This table collects PBE results for the surface energy and density of states near the Fermi level of 7 films that contain copper. I performed the calculations with VASP.

| crystal | crystal structure | film | surface energy (J/m²) | DOS within 0.2 eV of the Fermi level (states/eV per atom) |
|---|---|---|---|---|
| Ti2Al3Cu(010) | Cm | 5.8 Å | 1.753 | 1.024 |
| Al4CuIr(100) | I422 | 12.1 Å | 1.482 | 0.406 |
| MgAl2Cu(001) | Cmcm | 14.2 Å | 1.390 | 0.382 |
| Zn2NiCu(110) | P4/mmm | 3.8 Å | 1.289 | 0.445 |
| CuAgAu2Sn2(100) | Immm | 6.0 Å | 0.649 | 0.422 |
| NaCu4Sb2(11-20) | R-3m | 4.3 Å | 0.646 | 0.357 |
| CuAuSb2(10-10) | P-3m1 | 7.5 Å | 0.289 | 0.291 |

I find the highest density of states near the Fermi level for Ti2Al3Cu(010) and the lowest for CuAuSb2(10-10), at 1.024 states/eV per atom and 0.291 states/eV per atom respectively. In general, the density of states near the Fermi level is higher where the surface energy is higher, although the trend is not strict. An exception: Al4CuIr(100) has a higher surface energy than Zn2NiCu(110) (1.482 J/m² against 1.289 J/m²), yet its density of states near the Fermi level of 0.406 states/eV per atom is lower than the 0.445 states/eV per atom of Zn2NiCu(110). Among the crystals, 3 contain aluminium. Their mean density of states near the Fermi level is 0.604 states/eV per atom, compared with 0.379 states/eV per atom for the others.